Using the unnamed code with r2SCAN, we calculated the basal-plane Drude plasma energies of 12 crystals of space group I4/mmm. The table summarises these values. We should keep in mind that the mean atomic mass comes from the formula alone, not from the calculations.

```
crystal   mean atomic mass (u)  basal-plane Drude plasma energy (eV)
V2Mo                      65.9                                 7.245
Au2Sn                    170.9                                 7.993
Al4CuW                    59.2                                 4.301
InAu2                    169.6                                 8.511
HfNi2Si2                  70.4                                 4.776
Nb2Mo                     93.9                                 7.883
TiAl4Cu                   36.6                                 3.998
AgAu2                    167.3                                 8.064
Ti2Mo                     63.9                                 5.484
AlCuPd2                   75.8                                 6.093
Hf2Mo                    151.0                                 5.559
Al4CuMo                   44.6                                 4.188
```

Crystals with a higher mean atomic mass mostly have a higher basal-plane Drude plasma energy as well, although this is a tendency rather than a strict rule. Compare Hf2Mo with V2Mo. Although the mean atomic mass of Hf2Mo (151.0 u) is higher than that of V2Mo (65.9 u), the basal-plane Drude plasma energy of Hf2Mo (5.559 eV) is lower than that of V2Mo (7.245 eV). The 3 crystals that contain gold have a mean basal-plane Drude plasma energy of 8.189 eV, while the others have a mean of 5.503 eV.